### Computed formation energy and band gap for crystals that contain rubidium

The table below collects the formation energy and band gap for 10 crystals that contain rubidium, computed with PBEsol in Quantum ESPRESSO. As for the mean atomic mass, that's read straight off the formula rather than computed.

```
crystal      structure  formation energy (eV/atom)  mean atomic mass (u)  band gap (eV)
RbAlF4          P4/mbm                     −3.3678                    31           7.00
Cs6RbKI4Br4       C2/m                     −1.7917                   109           3.80
CsRb2I3          P-3m1                     −1.6532                   114           3.53
CsRbAg4I6         Amm2                     −0.8117                   118           2.15
RbYTe2            R-3m                     −1.3909                   107           1.13
CsRbCd2Br6       Fm-3m                     −1.3556                    92           0.66
RbLi4La         P6/mmm                      0.2272                    42           0.00
Rb2LiTe3          Cmcm                     −0.7214                    93           0.00
RbLiAu2         P4/mmm                     −0.1913                   122           0.00
CsRbSnI6         F-43m                     −1.1034                   122           0.00
```

Nothing in the table has a formation energy above that of RbLi4La, 0.2272 eV/atom, or below that of RbAlF4, −3.3678 eV/atom. On the whole, band gap and formation energy pull in opposite directions, in the sense that crystals whose band gap is larger mostly have a lower formation energy. One exception is CsRbAg4I6 against CsRbCd2Br6: CsRbAg4I6 has the larger band gap (2.15 eV against 0.66 eV), yet its formation energy is higher, −0.8117 eV/atom against −1.3556 eV/atom. The 3 crystals that contain lithium have a mean formation energy of −0.2285 eV/atom, and the rest a mean of −1.6392 eV/atom.

Calculated with PBEsol, band gaps usually fall short of the measured ones.